Values of density and volume per atom for 10 crystals that contain platinum. They were calculated in VASP 6.6.1 with r2SCAN.

| crystal | structure | density (g/cm³) | volume per atom (Å³) |
|---|---|---|---|
| PtTe | zinc blende | 10.0 | 26.7 |
| PtSb2 | fluorite | 10.2 | 23.9 |
| PtSn2 | fluorite | 10.6 | 22.6 |
| PtAs2 | Pa-3 | 10.6 | 18.1 |
| PtS2 | fluorite | 8.2 | 17.6 |
| PtGe | CsCl type | 14.1 | 15.7 |
| Ti3Pt5 | I4/mmm | 15.3 | 15.2 |
| TiPt3 | Cu3Au type | 17.4 | 15.1 |
| Pt3B | P6_3/mmc | 16.6 | 14.9 |
| VPtO2 | R-3m | 10.8 | 10.7 |

A higher density mostly goes with a smaller volume per atom in this table. Compare PtSb2 with PtS2. PtSb2 has the higher density (10.2 g/cm³ against 8.2 g/cm³), but its volume per atom is larger (23.9 Å³ against 17.6 Å³). Heavier atoms make PtSb2 the denser crystal. The average atom of PtSb2 weighs 146.20 u, that of PtS2 86.40 u. This outweighs the larger volume per atom of PtSb2. A further case runs against the trend. Ti3Pt5 has a higher density than VPtO2 (15.3 g/cm³ and 10.8 g/cm³). Even so, the volume per atom of Ti3Pt5 is larger than that of VPtO2 (15.2 Å³ and 10.7 Å³). Ti3Pt5: more volume per atom than VPtO2, yet denser. Cause: mean atomic mass 139.88 u against 69.51 u. Compare PtAs2 with VPtO2. Density: 10.6 g/cm³ and 10.8 g/cm³, nearly the same. Volume per atom: 18.1 Å³ and 10.7 Å³, clearly different. The density of TiPt3 is 17.4 g/cm³, the highest here. The density of PtS2 is 8.2 g/cm³, the lowest here.